The table lists shear modulus and minimum optical phonon frequency for 14 crystals of space group Imm2, calculated with PBEsol in Quantum ESPRESSO 7.5.

```
crystal    shear modulus (GPa)  min. optical phonon at Γ (cm⁻¹)
MgCd4Se4S                 15.6                            34.76
Zn2HgSeS2                 25.4                            36.41
In3Sb2P                   23.6                            39.01
In3SbAsP                  25.1                            39.81
Ga2InSb3                  26.5                            43.11
In3AsP2                   30.3                            55.79
Ga3SbAsP                  40.2                            56.57
SiSn                      27.6                            61.72
Zn2BeSe2S                 36.2                            66.80
Al3SbAsP                  36.8                            69.45
Al3SbAs2                  35.5                            71.61
Al2GaAsP2                 45.4                            97.00
B3SbAsP                  117.0                           137.50
TiMoN2                   254.3                           253.44
```

The shear modulus ranges from 15.6 GPa for MgCd4Se4S up to 254.3 GPa for TiMoN2. Crystals with a higher minimum optical phonon frequency mostly have a higher shear modulus as well.

Al3SbAs2 and Ga3SbAsP go against this. The minimum optical phonon frequency is 71.61 cm⁻¹ for Al3SbAs2 and 56.57 cm⁻¹ for Ga3SbAsP, while the shear modulus is 35.5 GPa for Al3SbAs2 and 40.2 GPa for Ga3SbAsP, so Al3SbAs2 has the lower shear modulus despite its higher minimum optical phonon frequency. The shear modulus shows no steady trend along B3SbAsP 117.0 GPa, Al3SbAsP 36.8 GPa, Ga3SbAsP 40.2 GPa, In3SbAsP 25.1 GPa, although only one element is replaced, down its group.